Table of surface energy and band gap for films that contain calcium

Below are 11 films that contain calcium. For each, the table gives surface energy and band gap as calculated with r2SCAN in VASP 6.6.1.

| crystal | crystal structure | film | surface energy (J/m²) | band gap (eV) |
|---|---|---|---|---|
| CaCdPb(10-10) | P-62m | 6.7 Å | 0.844 | 0.000 |
| CaSi2(11-20) | R-3m | 9.5 Å | 1.179 | 0.000 |
| CaB6(110) | Pm-3m | 5.9 Å | 3.051 | 0.000 |
| CaZrNi2Sb2(11-20) | R3m | 4.3 Å | 1.233 | 0.534 |
| CaAgAs(11-20) | P6_3/mmc | 4.4 Å | 0.846 | 0.734 |
| SrCaCu2P2(11-20) | P-3m1 | 4.0 Å | 1.041 | 1.083 |
| SrCaOsH6(110) | F-43m | 7.8 Å | 0.828 | 2.094 |
| CaTiO3(001) | Pnma | 8.0 Å | 1.223 | 2.637 |
| CaCN2(11-20) | R-3m | 7.4 Å | 0.727 | 3.431 |
| CaMoO4(001) | I4_1/a | 5.7 Å | 0.532 | 4.044 |
| CaWO4(101) | I4_1/a | 9.5 Å | 0.703 | 4.695 |

The highest surface energy is that of CaB6(110), at 3.051 J/m². The lowest surface energy is that of CaMoO4(001), at 0.532 J/m². There is a tendency here. Crystals with a larger band gap usually have a lower surface energy. An example that breaks the trend is CaTiO3(001), whose band gap of 2.637 eV is larger than the 0.000 eV of CaCdPb(10-10), but whose surface energy of 1.223 J/m² is higher than the 0.844 J/m² of CaCdPb(10-10).